### Density of states near the Fermi level and minimum optical phonon frequency across crystals that contain indium

The table lists density of states near the Fermi level and minimum optical phonon frequency for 11 crystals that contain indium, calculated with LDA in VASP 6.6.1. The mean atomic mass column follows directly from each formula and was not calculated.

\begin{tabular}{lrrrr}
\hline
crystal & structure & DOS within 0.2 eV of the Fermi level (states/eV per atom) & mean atomic mass (u) & min. optical phonon at Γ (cm⁻¹) \\
\hline
InCdAg & Fmmm & 0.3 & 111.7 & 49.24 \\
In2Au & antifluorite & 0.3 & 142.2 & 120.57 \\
In2Cd & antifluorite & 0.4 & 114.0 & 93.10 \\
LaIn3 & Cu3Au type & 0.5 & 120.8 & 74.93 \\
InPt2As & Pmn2\_1 & 0.3 & 145.0 & 55.91 \\
GaInSbAs & R3m & 0.1 & 95.3 & 42.37 \\
InBAs2 & R3m & 0.1 & 68.9 & 56.00 \\
InAg & P4/mmm & 0.3 & 111.3 & 80.36 \\
InNi2Cu & P4/mmm & 0.3 & 73.9 & 127.47 \\
NaInO & P4/mmm & 0.2 & 51.3 & 90.73 \\
InCuSn2 & P4/mmm & 0.4 & 103.9 & -54.59 \\
\hline
\end{tabular}

There is no evident relation between the density of states near the Fermi level and the minimum optical phonon frequency among the crystals listed.

The phonon frequencies below include negative values for imaginary modes. These indicate that the structure is not stable in this form.